The table lists the electron–phonon coupling constant and Poisson's ratio of 7 crystals of three elements, calculated with PBEsol in the unnamed code.

| crystal | electron–phonon coupling λ | Poisson's ratio |
|---|---|---|
| NbW2Si6 (C222) | 0.257 | 0.2008 |
| TaV2Ge6 (C222) | 0.614 | 0.2071 |
| NbWC (Pmn2_1) | 0.429 | 0.2731 |
| In3Ni2Cu (Cmmm) | 0.187 | 0.3130 |
| TaNi6Si4 (P-6m2) | 0.273 | 0.3279 |
| Nb2SiC (P-6m2) | 0.437 | 0.3393 |
| Cu6RhIr (P-6m2) | 0.258 | 0.4097 |

A plot of the electron–phonon coupling constant against the Poisson's ratio would show no clear trend for this set.